### Crystals that contain silver: minimum optical phonon frequency, formation energy, elastic constant C33 and Young's modulus

The minimum optical phonon frequency, formation energy, elastic constant C33 and Young's modulus given here for 9 crystals that contain silver are calculated values, obtained with MACE-MPA-0 in MACE.

| crystal | structure | min. optical phonon at Γ (cm⁻¹) | formation energy (eV/atom) | C33 (GPa) | Young's modulus (GPa) |
|---|---|---|---|---|---|
| Al2NiAgRu | I4mm | 100 | -0.220 | 149.82 | 104 |
| CuAgBi2O4 | P-6m2 | 21 | -0.954 | 165.22 | 52 |
| CuAgPt2 | P4/mmm | 94 | 0.000 | 192.38 | 135 |
| NiAgIr6 | P-6m2 | 68 | 0.281 | 432.20 | 270 |
| InNi2Ag | P-6m2 | 42 | 0.084 | 176.89 | 84 |
| AgRu3 | P4/mmm | 87 | 0.358 | 225.91 | 227 |
| Ag2AuSn | P-6m2 | 41 | 0.044 | 98.75 | 36 |
| Ag3AsO3 | R3c | 31 | -0.634 | 122.24 | 40 |
| AlCu2Ag2 | R3m | 48 | 0.025 | 163.32 | 85 |

The highest elastic constant C33 in the table is found for NiAgIr6 (432.20 GPa), the lowest for Ag2AuSn (98.75 GPa). In most cases, the Young's modulus is higher where the elastic constant C33 is higher. An exception is formed by CuAgBi2O4 and Al2NiAgRu: CuAgBi2O4 has the higher elastic constant C33 (165.22 GPa against 149.82 GPa), yet its Young's modulus is lower (52 GPa against 104 GPa). The 3 crystals that contain nickel have a mean elastic constant C33 of 252.97 GPa, against 161.30 GPa for the remaining ones.